Calculated volume per atom and density for crystals of space group Immm

Calculations with r2SCAN in VASP provide the volume per atom and density of the 8 crystals of space group Immm compiled below. Mean atomic masses were determined from the formulas and are not computed results.

| crystal | mean atomic mass (u) | volume per atom (Å³) | density (g/cm³) |
|---|---|---|---|
| Hf2SnO6 | 63.52 | 10.740 | 9.821 |
| TaNb2P3 | 76.61 | 16.254 | 7.827 |
| HfV4N5 | 45.23 | 9.383 | 8.004 |
| Mg3Hg2O5 | 55.41 | 11.741 | 7.837 |
| Ge3PbO8 | 46.09 | 10.497 | 7.291 |
| MgPb2S3 | 89.15 | 23.733 | 6.237 |
| Ca5Se4S | 54.83 | 25.632 | 3.552 |
| Sr3Al2Si2 | 53.28 | 27.967 | 3.164 |

In most cases, the density is lower where the volume per atom is larger. The tendency does not hold for Mg3Hg2O5 relative to Ge3PbO8: with 11.741 Å³ against 10.497 Å³, Mg3Hg2O5 has the larger volume per atom, but its density of 7.837 g/cm³ is higher than that of Ge3PbO8, 7.291 g/cm³. Density equals the mean atomic mass divided by the volume per atom. For Mg3Hg2O5 the larger volume per atom is more than offset by heavier atoms, 55.41 u against 46.09 u for Ge3PbO8, so Mg3Hg2O5 is the denser of the two.